**Results for point defects in crystals that contain aluminium: substitution energy, distance to the site's neighbours and density of states near the Fermi level**

This step of the workflow collects the substitution energy, distance to the site's neighbours and density of states near the Fermi level of 9 point defects in crystals that contain aluminium, each calculated with PBEsol using Quantum ESPRESSO 7.5.

```
crystal    crystal structure                      defect  substitution energy (eV)  mean distance to neighbours (Å)  DOS within 0.4 eV of the Fermi level (states/eV per atom)
Nb3Al                  Pm-3n  Ti-doped, cell of 32 atoms                      -0.1                           2.9839                                                        1.3
ZrAl3                 I4/mmm  Sc-doped, cell of 32 atoms                       0.2                           2.8867                                                        0.3
BaAlSi                 P-6m2  Ca-doped, cell of 24 atoms                       0.2                           3.4538                                                        0.5
Ti2AlN              P6_3/mmc  In-doped, cell of 32 atoms                       0.4                           2.9173                                                        0.4
Al2Cu           antifluorite  Ag-doped, cell of 24 atoms                       0.5                           2.5836                                                        0.3
Al10WMo                 P312  Cd-doped, cell of 36 atoms                       1.3                           2.8268                                                        0.2
Ti4AlInC2              P-6m2   B-doped, cell of 32 atoms                       1.4                           2.1491                                                        0.4
Al2CuRu               P4/mmm  Cd-doped, cell of 32 atoms                       1.7                           2.6497                                                        0.4
AlGaMo6                 Pm-3  Cd-doped, cell of 32 atoms                       2.1                           2.7967                                                        0.4
```

In this table, a larger distance to the site's neighbours mostly goes along with a lower substitution energy. This does not hold for Cd-doped AlGaMo6 and Ag-doped Al2Cu. Although Cd-doped AlGaMo6 has the larger distance to the site's neighbours of the two (2.7967 Å against 2.5836 Å), its substitution energy is higher, at 2.1 eV against 0.5 eV. Of the crystals in the table, Cd-doped AlGaMo6 has the highest substitution energy, at 2.1 eV, and Ti-doped Nb3Al has the lowest, at -0.1 eV. The energies listed are those of neutral defects, with atoms added or removed by exchange with the pure elements.